Below: band gap and effective hole mass for 10 crystals of space group I-4m2 that contain phosphorus, as calculated with PBEsol in SIESTA 5.4.2. The mean atomic mass was added from the formula and did not come from the calculations.

```
crystal,mean atomic mass (u),band gap (eV),hole mass (mₑ)
GaIn4As2P3,77,0.31,0.1
AlGa2Sb2P,73,0.50,0.1
AlGa2As2P,58,1.38,0.2
Al2InAsP2,51,1.44,0.2
GaB2P3,31,0.41,0.3
Al2GaAsP2,43,1.42,0.3
Al3As2P,44,1.38,0.3
Al2BAsP2,34,0.58,0.3
Al3AsP2,36,1.35,0.3
K5SrCaP3,42,0.55,0.7
```

Of the crystals in the table, Al2InAsP2 had the largest band gap (1.44 eV) and GaIn4As2P3 the smallest band gap (0.31 eV). The effective hole mass and the band gap did not follow each other in any clear way here. Averaged over the 7 crystals that contain aluminium, the band gap was 1.15 eV, against 0.42 eV for the rest. The band gaps were calculated with PBEsol, which usually gives smaller values than measurement. Whether every one of these crystals can actually be made was not settled by the calculations, and some are known only on paper.